Exercise: comparing volumes per atom across crystals that contain tantalum

Here are 6 crystals that contain tantalum together with their volumes per atom. These values are calculated, not measured: the method is MACE-MPA-0, and the program is MACE. The mean atomic mass needs no calculation of the electronic structure. The formula is enough to give it.

```
crystal    structure  mean atomic mass (u)  volume per atom (Å³)
NaLiTa2O6       Amm2                 48.78                12.673
TaAsO         P2_1/c                 90.62                15.849
Li2Ta4O11       R-3c                 53.75                12.289
TaIrSi2       Pmn2_1                107.33                14.136
TiTaNb2O8         Pm                 45.22                11.873
Ta5Al2C3        R-3m                 99.47                13.639
```

- If we sort by volume per atom, TaAsO comes out on top with 15.849 Å³ and TiTaNb2O8 ends up last with 11.873 Å³.
- In most rows, the mean atomic mass is higher when the volume per atom is larger. This is a tendency rather than a strict rule.
- An exception appears with NaLiTa2O6 and Li2Ta4O11. Although NaLiTa2O6 has the larger volume per atom (12.673 Å³ against 12.289 Å³), its mean atomic mass of 48.78 u is lower than the 53.75 u of Li2Ta4O11.